This table covers 7 crystals of space group P4/mmm. Their band gaps were calculated with WC using GPAW. The geometries used here come from an earlier relaxation with r2SCAN. Mean atomic masses in the table come directly from the formulas, not from the calculations.

| crystal | band gap (eV) | mean atomic mass (u) |
|---|---|---|
| Ca2TiSnO6 | 3.0 | 34 |
| Sr2NbAlO6 | 0.5 | 39 |
| Sr2TiSnO6 | 2.9 | 44 |
| Ba2TiNbO6 | 0.0 | 51 |
| Ba2TiSnO6 | 2.4 | 54 |
| NbFePb2O6 | 0.0 | 66 |
| Ge2Sn2TeSe3 | 0.0 | 93 |

Down one group of the periodic table, with only one element changed, the band gap falls at each step: Ca2TiSnO6 3.0 eV, Sr2TiSnO6 2.9 eV, Ba2TiSnO6 2.4 eV. Crystals with a larger band gap tend to have a lower mean atomic mass. Compared with Sr2NbAlO6, Sr2TiSnO6 has a larger band gap, 2.9 eV against 0.5 eV. Even so, its mean atomic mass of 44 u is higher than that of Sr2NbAlO6, 39 u. Split by whether they contain niobium, the crystals give mean band gaps of 0.2 eV for the 3 that do and 2.1 eV for the others. Whether each of these crystals can actually be made is not shown by such calculations. Some of them exist only on paper.